## Work function and density of states near the Fermi level across a set of films that contain vanadium

Here we look at 7 films that contain vanadium. For each one, the table gives the work function and density of states near the Fermi level, calculated with PBEsol using GPAW. The crystal structures used here were relaxed beforehand with a different method, r2SCAN.

| crystal | crystal structure | film | work function (eV) | DOS within 0.2 eV of the Fermi level (states/eV per atom) |
|---|---|---|---|---|
| Ti2VN3(001) | I4/mmm | 18.8 Å | 3.27 | 0.53 |
| VC(001) | rock salt | 4.1 Å | 4.06 | 0.50 |
| V6Mo(11-20) | R-3 | 16.7 Å | 4.19 | 1.50 |
| VSi2(11-20) | P6_222 | 5.3 Å | 4.36 | 0.81 |
| V2AsC(11-20) | P6_3/mmc | 6.1 Å | 4.55 | 0.86 |
| V2Ru3Ge2(11-20) | R3m | 10.4 Å | 4.59 | 0.61 |
| VO2(110) | P4_2/mnm | 9.6 Å | 5.48 | 0.38 |

The density of states near the Fermi level spans a range from 0.38 states/eV per atom for VO2(110) up to 1.50 states/eV per atom for V6Mo(11-20). These are the lowest and highest values in the table. In this table, the density of states near the Fermi level and the work function do not seem to be related in any clear way.